Calculated effective hole mass, volume per atom and formation energy of crystals of space group Cm that contain sulfur

Below are 8 crystals of space group Cm that contain sulfur. Their effective hole mass, volume per atom and formation energy come from PBEsol calculations run in VASP.

<table>
<tr><th>crystal</th><th>hole mass (mₑ)</th><th>volume per atom (Å³)</th><th>formation energy (eV/atom)</th></tr>
<tr><td>Ge2BiSbS5</td><td>0.319</td><td>23.172</td><td>-0.270</td></tr>
<tr><td>Cd6Te4SeS</td><td>0.159</td><td>31.452</td><td>-0.430</td></tr>
<tr><td>ZnCd7S8</td><td>0.325</td><td>24.059</td><td>-0.635</td></tr>
<tr><td>Zn2Cd3Se2S3</td><td>0.249</td><td>23.639</td><td>-0.645</td></tr>
<tr><td>ZnCd3S4</td><td>0.344</td><td>23.320</td><td>-0.658</td></tr>
<tr><td>MgCd5SeS5</td><td>0.385</td><td>24.967</td><td>-0.735</td></tr>
<tr><td>Mg4Pb4SeS7</td><td>0.376</td><td>26.867</td><td>-0.858</td></tr>
<tr><td>Mg6Cd2SeS7</td><td>0.598</td><td>23.518</td><td>-1.192</td></tr>
</table>

- The formation energy ranges from -1.192 eV/atom for Mg6Cd2SeS7 up to -0.270 eV/atom for Ge2BiSbS5.
- As a tendency, the crystals with the larger effective hole masses are those with the lower formation energies, with some exceptions.
- One case against the tendency: Ge2BiSbS5 has an effective hole mass of 0.319 mₑ and Cd6Te4SeS one of 0.159 mₑ, but the formation energy of Ge2BiSbS5 (-0.270 eV/atom) is higher than that of Cd6Te4SeS (-0.430 eV/atom).
- The mean formation energy is -0.928 eV/atom for the 3 crystals that contain magnesium and -0.528 eV/atom for those that do not.